PBE calculations in VASP gave the defect formation energy and density of states near the Fermi level listed here for 19 point defects in crystals that contain molybdenum.

```
crystal     crystal structure                                               defect  defect formation energy (eV)  DOS within 0.4 eV of the Fermi level (states/eV per atom)
TiNb2Mo2N5               P3m1    Ti-on-Mo antisite (site 1 of 2), cell of 40 atoms                          -3.4                                                      0.321
TaW2Mo2N5                P3m1            W vacancy (site 1 of 2), cell of 39 atoms                          -1.7                                                      0.400
NbMoCN                   P3m1                  Nb-on-Mo antisite, cell of 36 atoms                          -0.7                                                      0.345
W6MoN7                     Cm            N vacancy (site 5 of 7), cell of 41 atoms                          -0.5                                                      0.456
NbMo                     Cmmm                  Nb-on-Mo antisite, cell of 32 atoms                           0.3                                                      0.726
ZrHfMo4                 F-43m                  Hf-on-Mo antisite, cell of 24 atoms                           0.6                                                      0.658
AlMo4P2C                P-3m1           Mo vacancy (next to 3 C), cell of 31 atoms                           0.7                                                      0.675
TiMoC                    P3m1                  Mo-on-Ti antisite, cell of 27 atoms                           0.8                                                      0.548
HfMoCN                   P3m1                          C vacancy, cell of 35 atoms                           0.9                                                      0.401
CrWMo2N4                P-3m1  N vacancy (next to 3 Cr and 3 Mo), cell of 31 atoms                           1.1                                                      0.491
Ti3Al2MoN2               P3m1                         Mo vacancy, cell of 31 atoms                           1.2                                                      0.500
CuAg2Mo2                 I4mm                         Cu vacancy, cell of 24 atoms                           1.2                                                      0.738
VMoN2                P6_3/mmc                         Mo vacancy, cell of 31 atoms                           1.5                                                      0.284
TaMoN2                   P3m1           Mo vacancy (site 1 of 2), cell of 31 atoms                           1.7                                                      0.346
TiCo6Mo                 P-6m2           Co vacancy (site 1 of 2), cell of 23 atoms                           1.9                                                      1.175
Mo2AlC               P6_3/mmc                         Al vacancy, cell of 31 atoms                           2.3                                                      0.558
NbWMo2                   Cmm2                          W vacancy, cell of 35 atoms                           3.8                                                      0.655
ScTaMo4                 F-43m                         Ta vacancy, cell of 23 atoms                           5.0                                                      0.818
WMoSi4                 P4/mmm                  Si-on-Mo antisite, cell of 24 atoms                           5.3                                                      0.282
```

The defect formation energy does not follow the density of states near the Fermi level in any clear way here. With density of states near the Fermi level 0.284 states/eV per atom for the Mo vacancy in VMoN2 and 0.282 states/eV per atom for the Si-on-Mo antisite in WMoSi4, the two are close, yet their defect formation energies differ clearly: 1.5 eV against 5.3 eV. Defects are neutral, and the pure elements serve as the source and sink of atoms.